We ran MACE-MPA-0 calculations in MACE for 13 films with (101) faces and report their mean nearest-neighbour distance and surface energy in the following table.

| crystal | crystal structure | film | mean nearest-neighbour distance (Å) | surface energy (J/m²) |
|---|---|---|---|---|
| Mg2TaPt3(101) | P4/mmm | 11.1 Å | 2.704 | 1.694 |
| CoPtSi4(101) | P4/mmm | 12.8 Å | 2.335 | 1.191 |
| ZnGa2S4(101) | I-42m | 14.0 Å | 2.271 | 0.448 |
| Th2Al(101) | I4/mcm | 6.7 Å | 3.041 | 1.120 |
| GeO2(101) | rutile | 9.7 Å | 1.830 | 1.408 |
| CaCo2As2(101) | I4/mmm | 3.7 Å | 2.442 | 1.018 |
| CsMn2P2(101) | I4/mmm | 3.7 Å | 2.501 | 0.900 |
| Ce2TeO2(101) | I4/mmm | 3.9 Å | 2.372 | 0.616 |
| TiSb2(101) | I4/mcm | 8.7 Å | 2.808 | 0.798 |
| ZnIr2B2(101) | I4/mmm | 11.5 Å | 2.173 | 1.876 |
| Gd2BiO2(101) | I4/mmm | 7.4 Å | 2.363 | 0.756 |
| MnSi2(101) | I4/mcm | 5.4 Å | 2.331 | 1.251 |
| Sr3Al2O6(101) | I4/mmm | 7.4 Å | 2.034 | 0.838 |

For these crystals, knowing the surface energy tells you little about the mean nearest-neighbour distance. ZnIr2B2(101) has the highest surface energy in the table, 1.876 J/m², and ZnGa2S4(101) the lowest, 0.448 J/m².